### Crystals of space group P-6m2 that contain nitrogen and their maximum zone-centre phonon frequency without LO shift, Poisson's ratio and lattice parameter a

Here are 10 crystals of space group P-6m2 that contain nitrogen. The columns show maximum zone-centre phonon frequency without LO shift, Poisson's ratio and lattice parameter a. These are calculated values. The method is r2SCAN, and the program is the unnamed code.

<table>
<tr><th>crystal</th><th>max. phonon at Γ, no LO shift (cm⁻¹)</th><th>Poisson's ratio</th><th>a (Å)</th></tr>
<tr><td>W2MoN3</td><td>502</td><td>0.323</td><td>2.85</td></tr>
<tr><td>WN2</td><td>1083</td><td>0.236</td><td>2.91</td></tr>
<tr><td>VMo3N4</td><td>589</td><td>0.262</td><td>2.83</td></tr>
<tr><td>NbMo3N4</td><td>616</td><td>0.236</td><td>2.87</td></tr>
<tr><td>VW3N4</td><td>587</td><td>0.275</td><td>2.83</td></tr>
<tr><td>NbMo2CN2</td><td>673</td><td>0.225</td><td>2.91</td></tr>
<tr><td>YAlN2</td><td>654</td><td>0.350</td><td>3.74</td></tr>
<tr><td>TaMo3N4</td><td>628</td><td>0.233</td><td>2.87</td></tr>
<tr><td>HfNb2WN4</td><td>643</td><td>0.264</td><td>2.98</td></tr>
<tr><td>TaNb3N4</td><td>674</td><td>0.235</td><td>2.96</td></tr>
</table>

A larger lattice parameter a mostly goes with a higher maximum zone-centre phonon frequency without LO shift. The link is not strict. An exception is YAlN2 compared with WN2. Its lattice parameter a is larger: 3.74 Å versus 2.91 Å. Its maximum zone-centre phonon frequency without LO shift is lower: 654 cm⁻¹ versus 1083 cm⁻¹. Consider VMo3N4 589 cm⁻¹, NbMo3N4 616 cm⁻¹, TaMo3N4 628 cm⁻¹. One element is replaced by the next in its group. The maximum zone-centre phonon frequency without LO shift goes up each time. WN2 has the highest maximum zone-centre phonon frequency without LO shift in the table, at 1083 cm⁻¹. W2MoN3 has the lowest, at 502 cm⁻¹.